### Crystals that contain sulfur: minimum direct gaps

For 11 crystals that contain sulfur, we calculated minimum direct gaps with rev-vdW-DF2, using CP2K. The results are given in the following table. The geometries were taken from an earlier relaxation with rVV10. The mean atomic mass requires no calculation of the crystal. It is obtained from the formula alone.

| crystal | structure | minimum direct gap (eV) | mean atomic mass (u) |
|---|---|---|---|
| Ge4TeSeSO | Pm | 0.5 | 68.1 |
| Hf3TiS8 | P-3m1 | 0.5 | 70.0 |
| ZrHf3S8 | P-3m1 | 1.5 | 73.6 |
| Hf3SnS8 | P-3m1 | 1.7 | 75.9 |
| Sn4TeSeSO | Pm | 0.8 | 91.2 |
| Hf3Se2S4 | P-3m1 | 1.4 | 91.3 |
| Ge3Sn3Te3SeS2 | Cm | 0.5 | 91.7 |
| Pt2Sn2Se5S3 | Pm | 1.0 | 93.2 |
| WMoTe2S2 | P3m1 | 1.2 | 99.9 |
| Sn3Pb3Te3SeS2 | Cm | 0.3 | 125.3 |
| Pb4TeSeSO | Pm | 0.9 | 135.4 |

Of all entries, Sn3Pb3Te3SeS2 shows the smallest minimum direct gap, 0.3 eV, and Hf3SnS8 the largest, 1.7 eV. In this table, the mean atomic mass and the minimum direct gap show no clear relation to each other.